Volume per atom, bulk modulus and Debye temperature of crystals of two elements

The volume per atom, bulk modulus and Debye temperature of 9 crystals of two elements, calculated at the SevenNet-l3i5+D3(BJ) level with SevenNet 0.13.0, are listed in the table. The mean atomic mass is not a calculated result but follows directly from the chemical formula.

\begin{tabular}{lrrrr}
\hline
crystal & volume per atom (Å³) & bulk modulus (GPa) & elastic Debye temperature (K) & mean atomic mass (u) \\
\hline
HfO2 (P2\_1/c) & 11.48 & 185 & 450 & 70.16 \\
HfS2 (Pa-3) & 20.04 & 106 & 289 & 80.87 \\
P2O3 (Fd-3m) & 17.19 & 8 & 181 & 21.99 \\
GaAs (zinc blende) & 22.94 & 66 & 269 & 72.32 \\
HfO2 (Pca2\_1) & 11.09 & 217 & 478 & 70.16 \\
Sb2Te3 (R-3m) & 31.40 & 40 & 169 & 125.26 \\
SiO2 (P3\_221) & 12.62 & 37 & 556 & 20.03 \\
ZnO (zinc blende) & 12.13 & 142 & 378 & 40.69 \\
AlAs (zinc blende) & 22.78 & 73 & 333 & 50.95 \\
\hline
\end{tabular}

Among the crystals listed, SiO2 exhibits the highest Debye temperature, at 556 K, while Sb2Te3 exhibits the lowest, at 169 K. As a general tendency, crystals whose Debye temperature is higher have a smaller volume per atom.

This tendency is not followed by SiO2 and HfO2 (P2_1/c). Although the Debye temperature of SiO2 is higher (556 K against 450 K), its volume per atom of 12.62 Å³ is larger than the 11.48 Å³ of HfO2 (P2_1/c). For the 5 crystals that contain oxygen, the Debye temperature averages 409 K, against 265 K for all other entries.